Calculations with PBE in VASP 6.6.1 gave the outward shift of the neighbours and gap between filled and empty levels of the 16 point defects in crystals that contain zirconium listed here.

```
crystal     crystal structure                                               defect  mean outward shift of neighbours (Å)  gap between filled and empty levels (eV)
Na3ZrF8                  Cmcm    Zr-on-Na antisite (site 2 of 2), cell of 24 atoms                                −0.280                                     0.000
Li2ZrMoO6                  R3                  Mo-on-Zr antisite, cell of 40 atoms                                −0.131                                     0.000
Ba2Zr2N3F3              P-4m2            N vacancy (6-fold site), cell of 29 atoms                                −0.079                                     0.000
ZrO2                   rutile                         Zr vacancy, cell of 23 atoms                                 0.235                                     0.000
Zr3HfO8                 I-42m           Zr vacancy (site 2 of 2), cell of 23 atoms                                 0.127                                     0.000
ZrHfTi2O8               I-4m2           Ti vacancy (site 2 of 2), cell of 35 atoms                                 0.227                                     0.195
ZrTiPb2O6                P4mm           O vacancy (next to 1 Zr), cell of 29 atoms                                 0.401                                     0.907
Zr2HfGeS8               P-42m            S vacancy (3-fold site), cell of 23 atoms                                 0.093                                     0.914
Mg2Zr3O8               P6_3mc  O vacancy (next to 1 Mg and 3 Zr), cell of 25 atoms                                −0.028                                     1.504
ZrP2H2O6                    –                   H vacancy, sheet, cell of 32 atoms                                −0.006                                     1.706
Zr2SiGeO8                 I-4    Ge-on-Zr antisite (site 1 of 2), cell of 24 atoms                                −0.036                                     1.979
Zr2HfSiO8                 I-4            O vacancy (4-fold site), cell of 23 atoms                                −0.214                                     2.120
ZrHfGe2O8                 I-4            O vacancy (site 1 of 2), cell of 23 atoms                                −0.323                                     2.586
ZrHf2TiO8                Pmm2    Zr-on-Hf antisite (site 1 of 2), cell of 24 atoms                                 0.015                                     3.330
ZrHfO4                  P-4m2                  Zr-on-Hf antisite, cell of 24 atoms                                 0.018                                     4.195
ZrHfSi2O8               I-4m2    Hf-on-Si antisite (site 1 of 2), cell of 36 atoms                                 0.234                                     4.660
```

Comparing outward shift of the neighbours with gap between filled and empty levels for these crystals gave no clear tendency in either direction.